The mean nearest-neighbour distance, surface energy and electron affinity of 10 films that contain aluminium were computed at the LDA level with CP2K 2026.2. The table below collects the results.

| crystal | crystal structure | film | mean nearest-neighbour distance (Å) | surface energy (J/m²) | electron affinity (eV) |
|---|---|---|---|---|---|
| AlB2N3(010) | Cm | 5.3 Å | 1.5108 | 1.7 | 2.9 |
| AlGaCu2O4(10-10) | P-3m1 | 5.0 Å | 1.8381 | 1.0 | 4.3 |
| Al2CS(11-20) | R3m | 6.8 Å | 1.9256 | 1.3 | 4.0 |
| LaAlO3(100) | I4/mcm | 8.1 Å | 1.9449 | 1.7 | 2.9 |
| AlN(001) | rock salt | 10.1 Å | 1.9927 | 1.7 | 1.4 |
| AlBBiAs(11-20) | R3m | 5.9 Å | 2.1266 | 0.8 | 4.6 |
| AlP(10-10) | wurtzite | 10.0 Å | 2.3034 | 1.0 | 4.1 |
| Al5SbAs2P2(010) | Imm2 | 8.1 Å | 2.3932 | 0.9 | 4.4 |
| AlGa2As3(010) | Imm2 | 12.1 Å | 2.4190 | 0.8 | 4.3 |
| AlGa4Sb5(100) | Imm2 | 4.3 Å | 2.5778 | 0.6 | 4.0 |

Crystals with a higher surface energy mostly had a smaller electron affinity. AlGaCu2O4(10-10) and AlGa4Sb5(100) did not follow this tendency. AlGaCu2O4(10-10) had the higher surface energy of the two (1.0 J/m² against 0.6 J/m²), but its electron affinity of 4.3 eV was larger than the 4.0 eV of AlGa4Sb5(100). The mean electron affinity was 4.4 eV for the 3 crystals that contain arsenic, and 3.4 eV for the rest. The largest electron affinity was found for AlBBiAs(11-20), at 4.6 eV. The smallest electron affinity belonged to AlN(001), at 1.4 eV.